Below are the volume per atom, formation energy and net spin moment per atom of 12 crystals of three elements. Each value was computed with WC in GPAW 26.7.0.

| crystal | volume per atom (Å³) | formation energy (eV/atom) | net moment per atom (μB) |
|---|---|---|---|
| LiFeF4 (Cmmm) | 11.1 | -2.355 | 0.83 |
| CeGa3Pt (I-4m2) | 18.6 | -0.684 | 0.09 |
| YCrGe3 (P6_3/mmc) | 17.5 | -0.415 | 0.26 |
| MnAlCo2 (Heusler) | 11.3 | -0.353 | 1.00 |
| GaCo3N (Pm-3m) | 10.2 | -0.213 | 0.48 |
| Fe6SiSn (R-3m) | 11.9 | -0.135 | 1.32 |
| InFe6Si (R-3m) | 11.9 | -0.067 | 1.40 |
| ZnCo3C (Pm-3m) | 10.1 | -0.053 | 0.20 |
| LiFeH4 (Cmmm) | 7.3 | 0.035 | 0.28 |
| Fe6SiPb (R-3m) | 12.3 | 0.046 | 1.39 |
| FeNiSb (P-62m) | 14.6 | 0.098 | 0.68 |
| TiCuMo (half-Heusler) | 17.3 | 1.027 | 0.77 |

- No crystal in the table exceeds the net spin moment per atom of InFe6Si, which is 1.40 μB, and none falls below that of CeGa3Pt, which is 0.09 μB.
- The table shows no clear relation between net spin moment per atom and formation energy.
- Averaged over the 3 crystals that contain silicon, the net spin moment per atom is 1.37 μB, compared with 0.51 μB for the rest.